A table of crystals of two elements and their minimum direct gaps

For a first look at crystals of two elements, the table shows the minimum direct gaps of 12 of them, as calculated with LDA+SOC in GPAW 26.7.0. A different method, r2SCAN, was used earlier to relax the crystal structures. The mean atomic mass in the table is not a result of the calculations. It follows directly from the chemical formula.

```
crystal     structure  minimum direct gap (eV)  mean atomic mass (u)
SnC       zinc blende                      0.7                 65.36
GaP       zinc blende                      1.7                 50.35
GeC            P6_3mc                      3.1                 42.32
NaBr        rock salt                      3.7                 51.45
ZrC       zinc blende                      0.4                 51.62
Ga2Te5           I4/m                      0.9                111.06
Ca2Ge    antifluorite                      0.5                 50.93
Si7Ge           P-43m                      0.3                 33.65
SiC       zinc blende                      4.5                 20.05
GeTe              R3m                      0.7                100.11
SiGe         wurtzite                      0.3                 50.36
TiC       zinc blende                      0.3                 29.94
```

In this table, the minimum direct gap and the mean atomic mass are not related in any clear way.